# Computed distance to the site's neighbours and density of states near the Fermi level for point defects in crystals that contain vanadium

Listed below are the distance to the site's neighbours and density of states near the Fermi level of 14 point defects in crystals that contain vanadium, as calculated with PBEsol using the unnamed plane-wave code.

```
crystal     crystal structure                      defect  mean distance to neighbours (Å)  DOS within 0.4 eV of the Fermi level (states/eV per atom)
VRu                 CsCl type  Mn-doped, cell of 32 atoms                            2.620                                                       1.36
V3Sn                    Pm-3n                    4.17% Mo                            2.858                                                       1.32
V3Pd                    Pm-3n  Ti-doped, cell of 32 atoms                            2.790                                                       1.30
V7Co                    Im-3m  Zr-doped, cell of 32 atoms                            2.620                                                       1.30
VIr                    P4/mmm  Mo-doped, cell of 32 atoms                            2.686                                                       1.02
VPt3               Cu3Au type  Ni-doped, cell of 32 atoms                            2.687                                                       1.02
V3GeN                    Cmcm   B-doped, cell of 30 atoms                            2.050                                                       0.75
VCo4Ni3Si4                 Pm  Al-doped, cell of 24 atoms                            2.590                                                       0.75
V2AlC                P6_3/mmc   B-doped, cell of 32 atoms                            2.038                                                       0.53
ZrV2CN2                  P3m1                     12.5% S                            2.409                                                       0.49
VMoN2                   P-3m1   O-doped, cell of 36 atoms                            2.166                                                       0.47
Ta3Nb2VC3                P3m1  Ti-doped, cell of 36 atoms                            2.134                                                       0.45
TaVC2                    R-3m  Zr-doped, cell of 28 atoms                            2.237                                                       0.42
HfTi2VO8                 Cmm2  Ga-doped, cell of 24 atoms                            1.994                                                       0.22
```

The density of states near the Fermi level is highest for Mn-doped VRu (1.36 states/eV per atom) and lowest for Ga-doped HfTi2VO8 (0.22 states/eV per atom). In general, a larger distance to the site's neighbours is accompanied by a higher density of states near the Fermi level. An exception to this trend is Zr-doped TaVC2: its distance to the site's neighbours is larger than that of B-doped V2AlC (2.237 Å vs 2.038 Å), yet its density of states near the Fermi level is lower (0.42 states/eV per atom vs 0.53 states/eV per atom). A further exception is found for Ti-doped V3Pd and Mn-doped VRu: Ti-doped V3Pd has the larger distance to the site's neighbours of the two (2.790 Å against 2.620 Å), yet its density of states near the Fermi level (1.30 states/eV per atom) is lower than that of Mn-doped VRu (1.36 states/eV per atom). The distance to the site's neighbours of Mn-doped VRu is 2.620 Å, close to the 2.590 Å of Al-doped VCo4Ni3Si4, whereas the density of states near the Fermi level is 1.36 states/eV per atom for Mn-doped VRu and 0.75 states/eV per atom for Al-doped VCo4Ni3Si4.